This table covers 16 point defects in crystals that contain nitrogen. For each crystal it gives the distance to the site's neighbours and change in volume per atom. The values come from calculations with PET-MAD-S 1.6 in UPET 0.3.1.

```
crystal     crystal structure                                                               defect  mean distance to neighbours (Å)  change in volume (%)
WN                   P6_3/mmc                                                             6.25% Bi                           2.4575                  4.21
ScN                    I4/mmm                    12.5% Sr, +1.6% biaxial strain in the (001) plane                           2.3994                  3.36
HfTaN2                  P-6m2                                            P-doped, cell of 36 atoms                           2.3790                  3.34
Mg2PN3                 Cmc2_1                                                               25% As                           1.7842                  2.73
HfTi3CN3               P4/mmm                                            F-doped, cell of 32 atoms                           2.3949                  1.53
InN               zinc blende                                           Pb-doped, cell of 32 atoms                           2.2081                  0.77
Hf3NbN4                 Pm-3m                                                             16.7% Zr                           2.2843                  0.64
Ta2NbN3                   P-6                                           Zr-doped, cell of 36 atoms                           2.0939                  0.53
Ti2AlN               P6_3/mmc                                           Nb-doped, cell of 32 atoms                           2.1600                  0.52
Ga2InN3                    R3                                           Cd-doped, cell of 24 atoms                           2.1883                  0.42
ZrN                 NiAs type  C-doped, +0.8% biaxial strain in the (0001) plane, cell of 36 atoms                           2.3032                  0.09
PaN                 rock salt                                            Y-doped, cell of 54 atoms                           2.4795                 −0.26
ZrTi2N3                I4/mmm                                           Hf-doped, cell of 30 atoms                           2.1833                 −0.32
Al5GaAs3N3               P3m1                                           Ge-doped, cell of 48 atoms                           2.4210                 −0.35
ScInN2                   Pmmn                                                             12.5% Mg                           2.2805                 −0.63
HfN                 rock salt                                                              12.5% W                           2.2613                 −1.76
```

Compare the distance to the site's neighbours with the change in volume per atom. No clear pattern appears. The largest change in volume per atom in the table belongs to WN with 6.25% Bi, at 4.21 %. The smallest belongs to HfN with 12.5% W, at −1.76 %.